Overview of the work function and density of states near the Fermi level of films that contain molybdenum

Using VASP with rev-vdW-DF2, I obtained the work function and density of states near the Fermi level of 7 films that contain molybdenum, listed in the table below. Prior to these calculations, the crystal structures were relaxed with r2SCAN.

```
crystal	crystal structure	film	work function (eV)	DOS within 0.2 eV of the Fermi level (states/eV per atom)
Ni4Mo(101)	I4/m	11.9 Å	5.01	1.023
MoAs2(010)	C2/m	9.8 Å	4.84	0.558
Nb2Mo3(110)	I4/mmm	6.7 Å	4.79	1.123
TaW2Mo2(100)	C2/m	19.4 Å	4.61	0.626
HfMo2Si6(001)	C222	19.5 Å	4.43	0.369
W3Mo2(001)	C2/m	10.0 Å	4.12	0.699
Ta3WMo2(101)	P4/mmm	9.1 Å	4.10	0.865
```

I obtain the highest density of states near the Fermi level for Nb2Mo3(110), with 1.123 states/eV per atom, and the lowest for HfMo2Si6(001), with 0.369 states/eV per atom. For these crystals, knowing the work function says little about the density of states near the Fermi level.